# Films with (001) faces and their mean nearest-neighbour distance, work function and surface energy

In this section I turn to 10 films with (001) faces. Their mean nearest-neighbour distance, work function and surface energy, as listed below, come from calculations with PBE that I carried out in GPAW.

```
crystal       crystal structure    film  mean nearest-neighbour distance (Å)  work function (eV)  surface energy (J/m²)
VB(001)                    Cmcm   4.5 Å                                1.970                 4.1                  3.849
ZrTa2C3(001)               Immm  19.3 Å                                2.232                 4.2                  3.674
Fe(001)                   Fd-3m   4.4 Å                                2.341                 4.0                  2.586
Pt(001)                     fcc  21.8 Å                                2.791                 5.6                  1.861
CoGe(001)                 P2_13  11.6 Å                                2.373                 4.5                  1.294
AlCu(001)                  Pmmn   5.2 Å                                2.562                 3.8                  1.191
PtGe(001)                  Pnma   9.3 Å                                2.510                 4.6                  1.087
Al2Ga(001)               I4/mmm  17.6 Å                                2.868                 4.2                  0.922
KMnS2(001)                 C2/c   7.3 Å                                2.458                 4.5                  0.541
BaSn(001)                  Cmcm   7.1 Å                                3.296                 2.8                  0.513
```

On the whole, crystals with a larger mean nearest-neighbour distance have a lower surface energy, although there are exceptions. Consider Pt(001) and KMnS2(001). The mean nearest-neighbour distance is 2.791 Å for Pt(001) and 2.458 Å for KMnS2(001), so Pt(001) has the larger mean nearest-neighbour distance. Its surface energy, however, is higher: 1.861 J/m², as against 0.541 J/m². Of the crystals in the table, VB(001) has the highest surface energy, 3.849 J/m², and BaSn(001) the lowest, 0.513 J/m².